A look at density of states near the Fermi level and lattice parameter a in crystals with the Heusler structure that contain germanium

Here are 13 crystals with the Heusler structure that contain germanium with their density of states near the Fermi level and lattice parameter a. Every value comes from an LDA calculation run in GPAW.

| crystal | DOS within 0.2 eV of the Fermi level (states/eV per atom) | a (Å) |
|---|---|---|
| LiCo2Ge | 0.633 | 5.49 |
| CrCo2Ge | 0.731 | 5.61 |
| Ni2SiGe | 0.380 | 5.69 |
| LiCu2Ge | 0.222 | 5.75 |
| MnCrGe2 | 0.781 | 5.81 |
| Ru2SiGe | 0.176 | 5.88 |
| ZnCu2Ge | 0.316 | 5.89 |
| LiPd2Ge | 0.435 | 5.94 |
| MgCu2Ge | 0.245 | 5.99 |
| Cu2AgGe | 0.229 | 6.00 |
| VRuGe2 | 0.576 | 6.01 |
| RuWGe2 | 1.062 | 6.07 |
| LiAg2Ge | 0.237 | 6.22 |

Knowing the lattice parameter a of a crystal here tells you little about its density of states near the Fermi level. No crystal in the table exceeds the density of states near the Fermi level of RuWGe2, at 1.062 states/eV per atom, and none falls below that of Ru2SiGe, at 0.176 states/eV per atom.